### Crystals that contain zinc: volume per atom, band gap and density

I ran PBE calculations in VASP for 17 crystals that contain zinc, and the table collects the resulting volume per atom, band gap and density. Unlike the other columns, the mean atomic mass does not depend on the calculations. It is given by the formula.

| crystal | structure | volume per atom (Å³) | band gap (eV) | density (g/cm³) | mean atomic mass (u) |
|---|---|---|---|---|---|
| Mg6ZnCdSe8 | C2/m | 21.08 | 0.541 | 4.7 | 60 |
| Zn2CdSe3 | Cmc2_1 | 25.50 | 0.911 | 5.2 | 80 |
| MgZnSn2O4 | Pmmm | 13.96 | 0.000 | 5.8 | 49 |
| ZnAg | R-3m | 16.40 | 0.000 | 8.8 | 87 |
| Zn2AlCuSe4 | I-42m | 22.96 | 0.821 | 4.9 | 67 |
| Zn3Hg3Pb2S8 | P3m1 | 26.11 | 0.154 | 5.8 | 92 |
| Mg6ZnS7 | R-3m | 17.65 | 1.850 | 2.9 | 31 |
| Mg2ZnCdS4 | P3m1 | 23.06 | 1.919 | 3.2 | 44 |
| Zn2HgPbTe4 | Cm | 34.03 | 0.946 | 6.4 | 131 |
| Sr3ZnFe2O6 | P4/mmm | 13.90 | 0.000 | 5.3 | 45 |
| ZnGa2Ir2 | I4/mmm | 15.98 | 0.000 | 12.2 | 118 |
| Zn2CdS3 | R3 | 22.06 | 1.568 | 4.3 | 57 |
| Zn3Ag3Sn2 | Pmm2 | 19.49 | 0.000 | 8.1 | 95 |
| EuZn2As2 | P-3m1 | 22.05 | 0.000 | 6.5 | 87 |
| ZnSO4 | Pnma | 12.01 | 3.808 | 3.7 | 27 |
| Zn2Cd2TeS3 | Pmm2 | 25.22 | 0.392 | 4.8 | 72 |
| Zn3Sn2PbAs3P3 | Pmm2 | 25.18 | 0.000 | 5.3 | 80 |

If you compare band gaps and densities, the crystals with the larger band gaps mostly have the lower densities. Zn2HgPbTe4 goes against this. Its band gap is larger than that of Zn2Cd2TeS3 (0.946 eV against 0.392 eV), yet its density is higher (6.4 g/cm³ against 4.8 g/cm³). Likewise, Zn2CdSe3 has a larger band gap than Mg6ZnCdSe8 (0.911 eV and 0.541 eV), while the density of Zn2CdSe3, 5.2 g/cm³, is higher than the 4.7 g/cm³ found for Mg6ZnCdSe8. If you take only the 6 crystals that contain sulfur, their mean band gap is 1.615 eV. For the others it is 0.293 eV.

Measured volumes are usually a little smaller than those from PBE, so its densities are usually slightly too low.